Maximum zone-centre phonon frequency without LO shift, Young's modulus and elastic constant C11 of crystals of space group R-3m that contain sulfur

In this exercise we look at 12 crystals of space group R-3m that contain sulfur. Their maximum zone-centre phonon frequency without LO shift, Young's modulus and elastic constant C11 were calculated with SevenNet-l3i5, using SevenNet 0.13.0, and are listed in the table.

```
crystal	max. phonon at Γ, no LO shift (cm⁻¹)	Young's modulus (GPa)	C11 (GPa)
BaHgS2	337	8.54	25
Zr2TeS3	312	44.92	56
Ge2TeS3	306	45.52	62
TiSn3S8	299	51.49	67
Sn5Te2S3	209	46.60	70
GeSb2S4	361	28.58	83
GeSnS2	248	73.05	94
Ge2SeS	213	79.54	97
Ni3SnPbS2	370	53.69	99
LaTaS2O2	626	106.36	161
Ir3Sn2S2	349	94.92	171
Zr2Hf2TiS10	364	115.15	283
```

At the top of the range of elastic constant C11 is Zr2Hf2TiS10 with 283 GPa. At the bottom is BaHgS2 with 25 GPa. In most cases, a crystal with a higher Young's modulus also has a higher elastic constant C11. Compare Ge2TeS3 with GeSb2S4. The Young's modulus of Ge2TeS3 is higher (45.52 GPa against 28.58 GPa), while its elastic constant C11 is lower (62 GPa against 83 GPa). Calculations of this kind do not show whether all of these crystals can be made, and some of them exist only on paper.